### Results for crystals that contain tantalum: Drude plasma energy and density

This table contains 17 crystals that contain tantalum together with their Drude plasma energy and density. None of the values were taken from elsewhere, since I calculated all of them with r2SCAN in the unnamed plane-wave code.

```
crystal                    Drude plasma energy (eV)  density (g/cm³)
TaAl3 (P4/mmm)                                 6.00             6.62
TaAl3Ni2 (P4/mmm)                              4.77             7.90
TaNbP2 (P4/mmm)                                8.10             8.64
BaTaO3 (cubic perovskite)                      4.88             8.88
TaNbVC2 (R3m)                                  4.93             9.70
TaV2MoGe2 (P4mm)                               3.87             9.77
Ta2V2CN (P3m1)                                 4.29            11.13
TaNb2 (I4/mmm)                                 8.21            11.27
TaWMoAs3 (P3m1)                                4.19            11.46
TaNbN (P4/nmm)                                 5.45            12.17
TaCu2 (P6/mmm)                                 4.85            12.62
TaCuRu2 (Heusler)                              5.43            13.10
Ta3AlRu2 (P4/mmm)                              3.89            13.16
TaWMo2 (P2/m)                                  6.80            14.27
TaWMo (P3m1)                                   6.96            15.56
TaWN (P3m1)                                    7.20            16.42
TaW2 (P-3m1)                                   7.11            18.46
```

Of all the crystals in the table, TaNb2 has the highest Drude plasma energy (8.21 eV) and TaV2MoGe2 the lowest (3.87 eV). For these crystals, knowing the density does not tell me much about the Drude plasma energy. For the 3 crystals that contain vanadium, I got a mean Drude plasma energy of 4.36 eV, compared with 5.99 eV for all other crystals in the table.